The shear modulus and Poisson's ratio of crystals that contain lithium

Below, 7 crystals that contain lithium are compared by their shear modulus and Poisson's ratio, each calculated with PBEsol as implemented in GPAW.

| crystal | shear modulus (GPa) | Poisson's ratio |
|---|---|---|
| LiPt3 (Cu3Au type) | 97 | 0.303 |
| Li6BiSb (Pmmn) | 25 | 0.191 |
| Ca2LiGa (Heusler) | 23 | 0.203 |
| LiGa2 (P6/mmm) | 20 | 0.322 |
| Li2Ga2TeSe3 (Fmm2) | 15 | 0.328 |
| Li2Ga2Te3Se (Fmm2) | 13 | 0.331 |
| Li2AlInTe4 (I-4) | 11 | 0.325 |

Looking down the table, the crystals with a higher Poisson's ratio mostly show a lower shear modulus. Not every crystal follows this pattern. Compare LiPt3 and Li6BiSb, whose Poisson's ratio values are 0.303 and 0.191, respectively. Although the Poisson's ratio of LiPt3 is higher, its shear modulus (97 GPa) is higher than that of Li6BiSb (25 GPa). The highest Poisson's ratio in the table belongs to Li2Ga2Te3Se (0.331), and the lowest to Li6BiSb (0.191).